**Table of shear modulus, elastic constant C33, mean nearest-neighbour distance and elastic constant C44 for crystals of three elements**

This page collects calculated shear modulus, elastic constant C33, mean nearest-neighbour distance and elastic constant C44 for 9 crystals of three elements. The calculations were carried out in GPAW 26.7.0 at the PBE level.

| crystal | structure | shear modulus (GPa) | C33 (GPa) | mean nearest-neighbour distance (Å) | C44 (GPa) |
|---|---|---|---|---|---|
| TaNbC | P3m1 | 128 | 463.0 | 2.196 | 109.1 |
| NaTaO3 | P4/mbm | 111 | 457.6 | 2.106 | 85.0 |
| Sr2CaO3 | P-3m1 | 59 | 171.4 | 2.528 | 60.1 |
| ZnSnAs2 | I-42d | 31 | 82.8 | 2.535 | 40.0 |
| Ga3As2P | P3m1 | 43 | 140.0 | 2.446 | 38.0 |
| ScTaO4 | I-4m2 | 56 | 184.2 | 2.006 | 36.2 |
| Ga2CdTe4 | I-4 | 16 | 40.7 | 2.698 | 21.8 |
| KInBr2 | P-3m1 | 6 | 27.1 | 3.351 | 8.3 |
| Na3Li3As2 | P3m1 | 8 | 66.4 | 2.771 | 7.8 |

Among the listed crystals, the mean nearest-neighbour distance is largest for KInBr2, at 3.351 Å, and smallest for ScTaO4, at 2.006 Å. In general, the elastic constant C33 is lower where the mean nearest-neighbour distance is larger. TaNbC and ScTaO4 go against this. Although the mean nearest-neighbour distance of TaNbC (2.196 Å) is larger than that of ScTaO4 (2.006 Å), a higher elastic constant C33 is obtained for TaNbC: 463.0 GPa against 184.2 GPa.